# Minimum direct gap, ionisation energy and electron affinity computed for sheets that contain sulfur

Calculations with PBE0@PBE in GPAW were carried out for 10 sheets that contain sulfur, and the resulting minimum direct gap, ionisation energy and electron affinity are tabulated below. The crystal structures were relaxed with r2SCAN+D3(BJ) before these calculations.

| crystal | form | minimum direct gap (eV) | ionisation energy (eV) | electron affinity (eV) |
|---|---|---|---|---|
| HfS3 | single layer | 2.75 | 6.825 | 4.1 |
| Bi2Sb2Te5S | single layer | 1.99 | 5.612 | 3.9 |
| WMoS4 | single layer | 2.98 | 6.421 | 3.4 |
| ZrSn3S8 | single layer | 2.97 | 7.617 | 5.1 |
| InS | 2 layers | 2.84 | 6.918 | 4.1 |
| HfS2 | 4 layers | 3.63 | 7.246 | 4.5 |
| Pd3P2S8 | 2 layers | 3.62 | 7.719 | 4.1 |
| GaS | single layer | 4.47 | 7.096 | 3.1 |
| Zr2PtSnS8 | 2 layers | 2.60 | 7.388 | 4.8 |
| GeSn3S8 | single layer | 2.79 | 7.575 | 4.8 |

- The electron affinity ranges from 3.1 eV for GaS to 5.1 eV for ZrSn3S8.
- Where the electron affinity is larger, the ionisation energy is usually higher too.
- An exception is Zr2PtSnS8: its electron affinity is larger than that of Pd3P2S8 (4.8 eV against 4.1 eV), yet its ionisation energy is lower (7.388 eV against 7.719 eV).
- The tendency is likewise not followed by HfS3 when compared with GaS. With 4.1 eV against 3.1 eV, the electron affinity of HfS3 is larger, while its ionisation energy of 6.825 eV is lower than the ionisation energy of 7.096 eV found for GaS.
- The mean electron affinity is 4.9 eV for the 3 crystals that contain tin and 3.9 eV for all others in the table.